We ran PBE0 calculations in the unnamed plane-wave code for 7 crystals that contain germanium, and the table gives their minimum direct gaps. Structural relaxation was done beforehand, with PBEsol. The column for mean atomic mass is taken from the formula, not from the calculations.

\begin{tabular}{lrrr}
\hline
crystal & structure & minimum direct gap (eV) & mean atomic mass (u) \\
\hline
Ge2CO6 & C222 & 6.2 & 28 \\
GeO2 & rutile & 4.3 & 35 \\
SiGeO4 & C222\_1 & 7.1 & 27 \\
Ti2GeSnO8 & Immm & 4.0 & 35 \\
Si4GeC5 & I-4m2 & 3.2 & 25 \\
ZrGeO4 & P-4m2 & 3.3 & 38 \\
Ca2GeO4 & P2\_1/c & 6.5 & 31 \\
\hline
\end{tabular}

Sorting the crystals by minimum direct gap leaves the mean atomic masses without a clear trend. No crystal here exceeds the minimum direct gap of SiGeO4, which is 7.1 eV, and none falls below that of Si4GeC5, which is 3.2 eV.